Using GPAW with r2SCAN+D3(BJ), I obtained band gaps for 11 crystals that contain gallium. These are listed in the table. Before these calculations, I had relaxed the crystal structures with PBEsol. I derived the mean atomic mass from each formula. It is not a calculated result.

```
crystal	band gap (eV)	mean atomic mass (u)
GaAl3N4 (Pm-3m)	2.5	25.84
Al4GaN5 (Imm2)	3.8	24.77
Ga3As2P (P6_3mc)	1.2	65.00
AlGaSbAs (Pmm2)	0.5	73.35
Ga5SbP6 (P3m1)	0.0	54.68
AlGaIn2N4 (P3m1)	1.0	47.80
SrLiGaP2 (I-4m2)	1.0	45.25
MgAl3GaCdO8 (R3m)	3.8	29.67
GaAlP2 (P-4m2)	1.9	39.66
Al2GaAsP2 (Imm2)	1.8	43.43
ZnGa6SiN8 (Pm)	2.1	38.99
```

- Crystals with a larger band gap mostly have a lower mean atomic mass.
- An exception is Ga3As2P: its band gap (1.2 eV) is larger than that of AlGaIn2N4 (1.0 eV), yet its mean atomic mass (65.00 u) is higher than that of AlGaIn2N4 (47.80 u).
- Averaged over the 7 crystals that contain aluminium, the band gap is 2.2 eV, against 1.1 eV for the remaining ones.